Calculated density of states near the Fermi level and Fermi velocity of elemental crystals

Calculations with LDA in FLEUR gave the density of states near the Fermi level and Fermi velocity shown here for 16 elemental crystals. Structures: relaxed with PBEsol prior to the calculations reported here.

```
crystal        DOS within 0.2 eV of the Fermi level (states/eV per atom)  mean Fermi velocity (×10⁵ m/s)
Lu (fcc)                                                             1.3                             3.7
Se (Pm-3m)                                                           0.5                            16.5
Ag (bcc)                                                             0.3                            13.7
Pd (R-3m)                                                            2.2                             2.4
Tb (hcp)                                                             8.2                             0.6
Re (bcc)                                                             1.0                             7.6
Sn (I4/mmm)                                                          0.6                            15.0
K (hcp)                                                              0.7                             7.8
Ge (I4_1/amd)                                                        0.4                            13.5
Hg (I4/mmm)                                                          0.2                            11.6
Te (Cmmm)                                                            0.6                            16.0
K (bcc)                                                              0.7                             8.2
Fe (bcc)                                                             1.0                             4.1
In (I4/mmm)                                                          0.4                            15.0
Ru (bcc)                                                             1.9                             3.8
Cd (P6_3/mmc)                                                        0.3                            11.2
```

Where the density of states near the Fermi level is higher, the Fermi velocity is mostly lower. Against the trend, Se, although its density of states near the Fermi level (0.5 states/eV per atom) is higher than that of Hg (0.2 states/eV per atom), has a Fermi velocity of 16.5 ×10⁵ m/s, which is higher than the 11.6 ×10⁵ m/s of Hg.